We calculated the minimum direct gaps of 15 crystals of four elements with rSCAN, running VASP 6.6.1, and the values are set out in the table below. All structures used here had first been relaxed with r2SCAN. Unlike the other columns, the mean atomic mass was not calculated but taken from the chemical formula.

| crystal | structure | mean atomic mass (u) | minimum direct gap (eV) |
|---|---|---|---|
| Cs2NaYF6 | Fm-3m | 49.17 | 8.05 |
| Cs2NaYCl6 | Fm-3m | 59.04 | 5.61 |
| LuTa2InO8 | P2 | 64.97 | 4.32 |
| ZrTiPb2O6 | P4mm | 64.95 | 3.35 |
| Sr2TiSnO6 | Pmm2 | 43.78 | 3.14 |
| ZrHfPb2O6 | P4/mmm | 78.01 | 2.89 |
| Ba2ZrTiO6 | Fm-3m | 50.97 | 2.79 |
| Mg2GaIn3O8 | R-3m | 42.20 | 2.63 |
| YScInN3 | Imm2 | 48.45 | 1.97 |
| Sc2Ge2Te4Se | Cm | 91.62 | 1.17 |
| Sr2SnPbO6 | P4/mmm | 59.71 | 1.08 |
| Ba2ScNbO6 | P4/mmm | 50.85 | 1.00 |
| Ba2TiPbO6 | P4/mmm | 62.57 | 0.70 |
| In6SbAsP4 | C222 | 84.12 | 0.44 |
| Ag6AsPO8 | P23 | 55.07 | 0.39 |

Across these crystals, the mean atomic mass did not follow the minimum direct gap in any recognisable way. Among the crystals of the table, Cs2NaYF6 had the largest minimum direct gap, at 8.05 eV, and Ag6AsPO8 the smallest, at 0.39 eV. Averaged over the 3 crystals that contain yttrium, the minimum direct gap came to 5.21 eV, against 1.99 eV for the remaining crystals.

Such calculations left open whether all these crystals could be made. Some of them had never existed except on paper.